# Fermi velocity and elastic constant C11 of crystals that contain gold

Using VASP with optB88-vdW, we computed the Fermi velocity and elastic constant C11 of 6 crystals that contain gold. The table summarizes the results.

```
crystal,structure,mean Fermi velocity (×10⁵ m/s),C11 (GPa)
AuSb2,fluorite,11.15,81
Al2Au,antifluorite,10.86,138
MgAu,CsCl type,13.44,108
CuAu3,Cu3Au type,9.07,165
AuPd2Sn,P4/mmm,4.47,177
Ga2Au,antifluorite,11.08,80
```

On the whole, entries whose Fermi velocity is higher show a lower elastic constant C11. Despite a Fermi velocity of 13.44 ×10⁵ m/s, higher than the 11.08 ×10⁵ m/s of Ga2Au, MgAu has an elastic constant C11 of 108 GPa, which is higher than the 80 GPa of Ga2Au. The highest elastic constant C11 in the table belongs to AuPd2Sn (177 GPa), the lowest to Ga2Au (80 GPa).